This table covers 6 crystals of space group P4mm that contain arsenic. The columns give densities of states near the Fermi level, calculated with PBE using GPAW. The geometries used here were relaxed with PBEsol first. Unlike the other columns, the mean atomic mass follows from the formula and was not calculated.

| crystal | mean atomic mass (u) | DOS within 0.2 eV of the Fermi level (states/eV per atom) |
|---|---|---|
| Fe4SbAs | 70.01 | 0.9 |
| Mn2Au2SbAs | 116.75 | 0.5 |
| Zn2Ni2SbAs | 74.14 | 0.4 |
| Li2PbAsP | 65.40 | 0.4 |
| Mn2Cu2SbAs | 72.27 | 0.4 |
| Cu4SbAs | 75.14 | 0.3 |

No clear pattern links the density of states near the Fermi level to the mean atomic mass in this set. For the density of states near the Fermi level, Cu4SbAs marks the low end of the table and Fe4SbAs the high end.